For 13 films that contain iron, the surface energy and mean nearest-neighbour distance were calculated with MACE-MPA-0 using MACE 0.3.16, and the results are collected in the following table.

| crystal | crystal structure | film | surface energy (J/m²) | mean nearest-neighbour distance (Å) |
|---|---|---|---|---|
| NbZn2Fe(110) | P4/mmm | 7.7 Å | 1.5 | 2.58 |
| FeCoB2(100) | I-4m2 | 7.3 Å | 2.7 | 1.93 |
| Fe2SiGe(001) | P2_1 | 4.5 Å | 1.8 | 2.34 |
| Fe3Ni2Pt(100) | Pmma | 5.5 Å | 2.2 | 2.51 |
| Fe3Ni2(001) | C2/m | 5.5 Å | 2.1 | 2.41 |
| MnFeB2(100) | Pmn2_1 | 5.9 Å | 2.8 | 1.91 |
| Fe2PdRu(110) | P4/mmm | 8.4 Å | 1.7 | 2.55 |
| LiFeAs(100) | P4/nmm | 5.7 Å | 1.1 | 2.44 |
| TaFeSb(110) | half-Heusler | 14.7 Å | 1.6 | 2.51 |
| FeNiB(010) | Ima2 | 5.0 Å | 2.9 | 2.04 |
| FeRu2Sn(110) | Heusler | 8.7 Å | 1.6 | 2.64 |
| FeCoB(110) | Fmmm | 7.1 Å | 2.7 | 2.04 |
| FeCo(110) | CsCl type | 4.0 Å | 2.3 | 2.38 |

Of all the entries, FeNiB(010) reaches the highest surface energy and LiFeAs(100) the lowest surface energy, at 2.9 J/m² and 1.1 J/m² respectively. In most cases, a crystal with a higher surface energy has a smaller mean nearest-neighbour distance. Against this trend, Fe2PdRu(110) has a higher surface energy than LiFeAs(100) (1.7 J/m² and 1.1 J/m²), but a mean nearest-neighbour distance that is larger, 2.55 Å as opposed to 2.44 Å. A mean surface energy of 2.8 J/m² is found for the 4 crystals that contain boron, compared with 1.8 J/m² for the others.